Using the unnamed code and PBEsol, we determined the volume per atom and lattice parameter b of 7 crystals of space group P2/m that contain tin. The table summarizes these results.

```
crystal     volume per atom (Å³)   b (Å)
Ni2CuPdSn4                 17.87  4.0184
Co2CuAgSn4                 18.22  4.0172
Ni2CuAuSn4                 18.40  4.0549
Ni2CuAgSn4                 18.41  4.0202
CaCuAuSn2                  22.40  4.3282
HgSnPb2S4                  23.73  4.0655
Sn4Te2SeS                  27.86  4.2969
```

The calculations placed Sn4Te2SeS at the top of the range in volume per atom, with 27.86 Å³, and Ni2CuPdSn4 at the bottom, with 17.87 Å³. In general, a larger volume per atom went together with a larger lattice parameter b, although not in every case. One deviation concerned Co2CuAgSn4 and Ni2CuPdSn4. Although Co2CuAgSn4 had the larger volume per atom, with 18.22 Å³ against 17.87 Å³, its lattice parameter b (4.0172 Å) was smaller than that of Ni2CuPdSn4 (4.0184 Å). The mean volume per atom was 18.23 Å³ among the 3 crystals that contain nickel and 23.05 Å³ among the others.